Calculated formation energy, density of states near the Fermi level and density for crystals of space group P6_3/mmc that contain mercury

This memo covers 7 crystals of space group P6_3/mmc that contain mercury. For each one the table gives formation energy, density of states near the Fermi level and density, as calculated with PBE in VASP 6.6.1.

| crystal | formation energy (eV/atom) | DOS within 0.2 eV of the Fermi level (states/eV per atom) | density (g/cm³) |
|---|---|---|---|
| CdHg3 | 0.03 | 0.264 | 11.255 |
| LiHg3 | -0.20 | 0.290 | 11.214 |
| Ag2Hg | 0.08 | 0.311 | 11.708 |
| GaHg3 | 0.06 | 0.343 | 11.078 |
| SrHgBi | -0.53 | 0.473 | 8.279 |
| LiHgSn | -0.16 | 0.489 | 7.716 |
| HgBiO2 | -0.61 | 0.583 | 9.050 |

In most cases a higher density of states near the Fermi level goes along with a lower density. The trend breaks for Ag2Hg and CdHg3. With 0.311 states/eV per atom against 0.264 states/eV per atom, the density of states near the Fermi level of Ag2Hg is higher, while its density of 11.708 g/cm³ is higher than the 11.255 g/cm³ of CdHg3. The highest density in the table belongs to Ag2Hg, at 11.708 g/cm³, and the lowest to LiHgSn, at 7.716 g/cm³.